Results for crystals of space group Pmmm that contain oxygen: lattice parameter c, lattice parameter b and isotopically pure lattice thermal conductivity at 300 K

For 6 crystals of space group Pmmm that contain oxygen, the table shows lattice parameter c, lattice parameter b and isotopically pure lattice thermal conductivity at 300 K. These are results of PET-OMat-S calculations run in UPET 0.3.1.

| crystal | c (Å) | b (Å) | lattice thermal conductivity at 300 K, single isotopes (W/(m K)) |
|---|---|---|---|
| Si3GeO8 | 6.1028 | 6.0697 | 42.6 |
| SiGe3O8 | 6.2874 | 6.2455 | 28.9 |
| TiGe3O8 | 6.4375 | 6.4224 | 17.6 |
| Ge3SnO8 | 6.5165 | 6.4687 | 18.8 |
| GeSn3O8 | 6.7629 | 6.6982 | 16.7 |
| Hf3GeO8 | 6.8041 | 6.7340 | 10.3 |

Crystals with a larger lattice parameter c mostly have a lower isotopically pure lattice thermal conductivity at 300 K. One exception: Ge3SnO8 has a larger lattice parameter c than TiGe3O8, 6.5165 Å against 6.4375 Å, but a higher isotopically pure lattice thermal conductivity at 300 K, 18.8 W/(m K) against 17.6 W/(m K). Si3GeO8 has the highest isotopically pure lattice thermal conductivity at 300 K in the table, at 42.6 W/(m K), and Hf3GeO8 the lowest, at 10.3 W/(m K).